Band gaps of crystals of space group P-4m2 that contain oxygen

Using VASP 6.6.1 at the PBE0 level, we obtain the band gaps for 16 crystals of space group P-4m2 that contain oxygen. The table below summarizes them. The geometries rest on PBEsol, with which we relax each crystal before the calculations reported here. The formula of each crystal fixes its mean atomic mass, so this column is not a computed result.

| crystal | band gap (eV) | mean atomic mass (u) |
|---|---|---|
| MgCdO2 | 3.23 | 42 |
| ZrHfO4 | 6.72 | 56 |
| ScTaO4 | 4.84 | 48 |
| ZnCdO2 | 2.14 | 52 |
| Na3Ag3I2O2 | 2.43 | 68 |
| ZrHf2Si4SnO16 | 5.81 | 39 |
| ZrTi3O8 | 4.67 | 30 |
| YTaO4 | 4.68 | 56 |
| ZrHf3O8 | 6.86 | 63 |
| ZrTiO4 | 4.72 | 34 |
| TaAlO4 | 5.31 | 45 |
| LaTaO4 | 4.26 | 64 |
| LaNbO4 | 3.52 | 49 |
| HfTiO4 | 4.71 | 48 |
| HfSnO4 | 4.10 | 60 |
| ZrSiO4 | 4.55 | 31 |

Among these crystals, ZrHf3O8 has the largest band gap, 6.86 eV, and ZnCdO2 the smallest, 2.14 eV. The data reveal no systematic link between the mean atomic mass and the band gap. For ZrHf3O8 the mean atomic mass is 63 u, for LaTaO4 it is 64 u, almost the same. The band gap, in contrast, differs clearly: 6.86 eV and 4.26 eV.